Calculated surface energy and band gap of films that contain silver

For 12 films that contain silver, the surface energy and band gap were calculated with LDA in CP2K 2026.2. The results follow.

| crystal | crystal structure | film | surface energy (J/m²) | band gap (eV) |
|---|---|---|---|---|
| AgBr(11-20) | wurtzite | 13.1 Å | 0.092 | 1.36 |
| GaAgSe2(110) | I-42d | 4.2 Å | 0.403 | 2.15 |
| InAgSe2(110) | I-42d | 6.4 Å | 0.420 | 1.15 |
| AlAgSe2(110) | I-42d | 8.4 Å | 0.490 | 1.73 |
| YAgSe2(11-20) | P3m1 | 4.1 Å | 0.570 | 1.63 |
| Ag2O(111) | Pn-3m | 5.4 Å | 0.754 | 0.66 |
| Ag3Sn(100) | Pmmn | 7.2 Å | 0.912 | 0.00 |
| CuAg2Sn(100) | Pmn2_1 | 6.9 Å | 0.963 | 0.00 |
| CdAg(110) | CsCl type | 11.7 Å | 1.025 | 0.00 |
| Cu2AgSn(11-20) | P-6m2 | 4.1 Å | 1.069 | 0.00 |
| ZnAg3(010) | C2/m | 8.5 Å | 1.349 | 0.00 |
| TiAg(110) | P4/nmm | 8.1 Å | 1.985 | 0.00 |

Crystals with a larger band gap tend to have a lower surface energy. An exception is AlAgSe2(110). With a larger band gap than AgBr(11-20) (1.73 eV and 1.36 eV), it has the higher surface energy (0.490 J/m² and 0.092 J/m²). The surface energy ranges from 0.092 J/m² for AgBr(11-20) to 1.985 J/m² for TiAg(110).